Values of formation energy, density of states near the Fermi level and mean nearest-neighbour distance for crystals that contain copper

Values of formation energy, density of states near the Fermi level and mean nearest-neighbour distance are given for 12 crystals that contain copper. They were obtained from LDA calculations run in SIESTA 5.4.2. The mean atomic mass is not a calculated result. It follows from the chemical formula.

\begin{tabular}{lrrrrr}
\hline
crystal & structure & formation energy (eV/atom) & mean atomic mass (u) & DOS within 0.2 eV of the Fermi level (states/eV per atom) & mean nearest-neighbour distance (Å) \\
\hline
Zn2Cu3S5 & I4/mmm & -0.3976 & 48 & 0.44 & 2.406 \\
AlCuIr & Imma & -0.3014 & 94 & 0.42 & 2.438 \\
Co4NiCu2Ru & P2/m & 0.1956 & 65 & 1.44 & 2.446 \\
Co5CuPt2 & P3m1 & 0.0789 & 94 & 0.87 & 2.463 \\
TiAlCu2 & P4mm & -0.2018 & 50 & 0.63 & 2.499 \\
Cu3Pt & Pmmm & -0.0775 & 96 & 0.33 & 2.500 \\
GaCuTeSe & I4mm & -0.1045 & 85 & 0.42 & 2.501 \\
NiCu5Sn2 & Amm2 & -0.0193 & 77 & 0.38 & 2.530 \\
NiCu2Sn & Pm & -0.0219 & 76 & 0.44 & 2.538 \\
AlCuPt2 & I-4m2 & -0.5630 & 120 & 0.36 & 2.630 \\
NiCuAgSn & F-43m & 0.0902 & 87 & 0.38 & 2.651 \\
InCuSn & Cm & 0.1472 & 99 & 0.32 & 2.653 \\
\hline
\end{tabular}

The mean nearest-neighbour distance ranges from 2.406 Å for Zn2Cu3S5 to 2.653 Å for InCuSn. The table shows a broad inverse relation between density of states near the Fermi level and mean nearest-neighbour distance: a higher density of states near the Fermi level usually accompanies a smaller mean nearest-neighbour distance. A deviation: TiAlCu2 has density of states near the Fermi level 0.63 states/eV per atom and mean nearest-neighbour distance 2.499 Å, while AlCuIr has density of states near the Fermi level 0.42 states/eV per atom and mean nearest-neighbour distance 2.438 Å. Although the density of states near the Fermi level of TiAlCu2 is higher, its mean nearest-neighbour distance is larger.